Using VASP at the PBE level, I obtained the mean nearest-neighbour distance, density, net spin moment per atom and formation energy of 9 crystals that contain cadmium, as listed below.

```
crystal    structure  mean nearest-neighbour distance (Å)  density (g/cm³)  net moment per atom (μB)  formation energy (eV/atom)
CdCoC2S6         R-3                                 1.88              3.7                      0.10                      0.0775
CdCo2O3         P3m1                                 1.99              5.9                      0.99                     -0.7272
CdCo3O4        P-4m2                                 1.99              5.8                      1.08                     -0.7328
MnCdSn2O6         R3                                 2.10              6.4                      0.50                     -1.4725
MnCdPb2O4     P4/mmm                                 2.20              8.1                      0.00                     -1.0724
CdNiSe2          R3m                                 2.44              5.7                      0.25                     -0.2677
CdFe          P6/mmm                                 2.68              7.5                      0.00                      0.3963
PrCdAu      P6_3/mmc                                 3.01             10.2                      0.81                     -0.6343
Eu2CdHg      Heusler                                 3.38              8.6                      3.53                     -0.4723
```

The density ranges from 3.7 g/cm³ for CdCoC2S6 up to 10.2 g/cm³ for PrCdAu. Crystals with a higher density mostly have a larger mean nearest-neighbour distance as well. Not every pair follows this. For CdCo2O3 the density is 5.9 g/cm³ and for CdNiSe2 it is 5.7 g/cm³, so CdCo2O3 has the higher density, yet the mean nearest-neighbour distance of CdCo2O3, 1.99 Å, is smaller than that of CdNiSe2, 2.44 Å. Split into two groups, the table gives a mean density of 5.1 g/cm³ for the 3 crystals that contain cobalt and 7.8 g/cm³ for all others.